The table below lists the defect formation energy and gap between filled and empty levels of 14 point defects in crystals that contain oxygen, all calculated with PBE in Quantum ESPRESSO.

```
crystal     crystal structure                                     defect  defect formation energy (eV)  gap between filled and empty levels (eV)
TaNbO5                     Cm           H interstitial, cell of 29 atoms                          0.34                                     0.000
SiO2                 P4_12_12           O interstitial, cell of 25 atoms                          1.91                                     4.407
AlGa2InO6                  R3        Al-on-In antisite, cell of 40 atoms                         -3.32                                     2.455
ZrTiN2O                    Cc  N vacancy (site 2 of 2), cell of 29 atoms                          2.75                                     0.000
LiNbO3                    R-3               Nb vacancy, cell of 39 atoms                         15.82                                     0.000
SrBe3O4                 P-62c  O vacancy (5-fold site), cell of 47 atoms                          6.71                                     1.721
ZnO                 rock salt                O vacancy, cell of 31 atoms                          3.88                                     1.214
Li3VO4                 Pmn2_1  O vacancy (site 3 of 3), cell of 31 atoms                          5.50                                     0.966
ZrHf2TiO8                Pmm2          Cu interstitial, cell of 25 atoms                          3.17                                     0.000
In6PtGe2O9              Fm-3m        Ge-on-In antisite, cell of 36 atoms                          1.34                                     0.000
AlGaCu2O4               P-3m1               Cu vacancy, cell of 31 atoms                          1.01                                     0.000
SrO                 rock salt               Sr vacancy, cell of 31 atoms                          1.76                                     0.000
CuRhO2                   R-3m        Cu-on-Rh antisite, cell of 28 atoms                          0.29                                     0.000
BaSrHf2O6              P4/mmm  O vacancy (site 2 of 2), cell of 29 atoms                          6.42                                     0.726
```

The defect formation energy ranges from -3.32 eV for the Al-on-In antisite in AlGa2InO6 up to 15.82 eV for the Nb vacancy in LiNbO3. The gap between filled and empty levels does not follow the defect formation energy in any obvious way across this set of crystals.

The defect energies are for neutral defects, with atoms exchanged with the pure elements.